# Table of Poisson's ratio, lattice parameter a, formation energy and Young's modulus for crystals with the Heusler structure

For 8 crystals with the Heusler structure, we calculated the Poisson's ratio, lattice parameter a, formation energy and Young's modulus with PET-MAD-S 1.6, using UPET 0.3.1. The results are collected in the table.

| crystal | Poisson's ratio | a (Å) | formation energy (eV/atom) | Young's modulus (GPa) |
|---|---|---|---|---|
| Ru2SiGe | 0.2653 | 5.9235 | −0.427 | 305.1 |
| TaAlRu2 | 0.2668 | 6.1489 | −0.827 | 305.3 |
| LiIn2Rh | 0.3196 | 6.4581 | −0.507 | 103.3 |
| InCuAu2 | 0.4712 | 6.4716 | −0.089 | 20.2 |
| ScAuHg2 | 0.3855 | 6.8302 | −0.352 | 59.5 |
| Ca2AuP | 0.2599 | 7.1175 | −1.019 | 77.2 |
| Sr2AuP | 0.2500 | 7.5002 | −1.030 | 70.8 |
| Ba2AuP | 0.2759 | 7.8771 | −1.085 | 56.9 |

The highest formation energy in the table belongs to InCuAu2 and the lowest formation energy to Ba2AuP. The formation energy and the Poisson's ratio tend to move together in this table, although not every pair of crystals follows the pattern. Ru2SiGe and Ba2AuP go against this tendency. The formation energy is −0.427 eV/atom for Ru2SiGe and −1.085 eV/atom for Ba2AuP, so it is higher for Ru2SiGe, but the Poisson's ratio of Ru2SiGe is lower: 0.2653 compared with 0.2759. The 3 crystals that contain phosphorus have a mean formation energy of −1.045 eV/atom, the others one of −0.440 eV/atom. The series Ca2AuP −1.019 eV/atom, Sr2AuP −1.030 eV/atom, Ba2AuP −1.085 eV/atom replaces one element by the next one down its group, and each replacement lowers the formation energy.